Volume per atom and bulk modulus for a set of crystals that contain scandium

The volume per atom and bulk modulus were calculated for 9 crystals that contain scandium. The method is PET-OMAD-S. The program is UPET.

<table>
<tr><th>crystal</th><th>structure</th><th>volume per atom (Å³)</th><th>bulk modulus (GPa)</th></tr>
<tr><td>Sc8AlInN10</td><td>R-3m</td><td>11.00</td><td>193.09</td></tr>
<tr><td>Y2Sc3N5</td><td>R-3m</td><td>12.38</td><td>182.60</td></tr>
<tr><td>ScVGaAs</td><td>Pmn2_1</td><td>16.08</td><td>117.50</td></tr>
<tr><td>Sc6In2CN</td><td>Fm-3m</td><td>17.73</td><td>103.46</td></tr>
<tr><td>Sc4ZnGa2Ru</td><td>R-3m</td><td>17.46</td><td>95.66</td></tr>
<tr><td>La2ScGa9</td><td>P-3m1</td><td>19.75</td><td>68.42</td></tr>
<tr><td>LaSc3As4</td><td>Pm-3m</td><td>22.49</td><td>66.90</td></tr>
<tr><td>ScTe</td><td>NiAs type</td><td>24.54</td><td>63.45</td></tr>
<tr><td>La2Sc2Si3</td><td>P-6m2</td><td>27.97</td><td>56.79</td></tr>
</table>

The bulk modulus and the volume per atom tend to move in opposite directions. A higher bulk modulus mostly goes with a smaller volume per atom. One exception is Sc6In2CN. It has a higher bulk modulus than Sc4ZnGa2Ru (103.46 GPa against 95.66 GPa), but a larger volume per atom (17.73 Å³ against 17.46 Å³). The mean bulk modulus is 159.72 GPa for the crystals that contain nitrogen. There are 3 of them. The mean for all other crystals is 78.12 GPa. The largest value of the bulk modulus is 193.09 GPa, for Sc8AlInN10. The smallest is 56.79 GPa, for La2Sc2Si3. These calculations do not show whether all of these crystals can be made. Some exist only on paper.